**Elastic constant C12, longitudinal speed of sound and elastic constant C44 in a set of crystals of space group P4/mmm that contain silicon**

The table below gives the elastic constant C12, longitudinal speed of sound and elastic constant C44 of 7 crystals of space group P4/mmm that contain silicon, calculated with SevenNet-l3i5 in SevenNet.

| crystal | C12 (GPa) | longitudinal speed of sound (km/s) | C44 (GPa) |
|---|---|---|---|
| Mg4SiGe | 39 | 5.937 | 24.45 |
| La2MgSiO6 | 122 | 7.056 | 96.82 |
| BaMg4Si3 | 35 | 5.328 | 22.69 |
| NiRuSi2 | 231 | 6.546 | 60.71 |
| BaSc4Si3 | 49 | 5.376 | 28.10 |
| FeSi2 | 160 | 7.470 | 55.57 |
| Ca6SiSnO2 | 33 | 5.818 | 38.00 |

As a rule, though not without exceptions, the crystals with a higher elastic constant C44 are also those with a higher longitudinal speed of sound. An exception is La2MgSiO6 compared with FeSi2: although the elastic constant C44 of La2MgSiO6 is higher (96.82 GPa against 55.57 GPa), its longitudinal speed of sound is lower (7.056 km/s against 7.470 km/s). Of the crystals listed, FeSi2 has the highest longitudinal speed of sound, at 7.470 km/s, and BaMg4Si3 the lowest longitudinal speed of sound, at 5.328 km/s.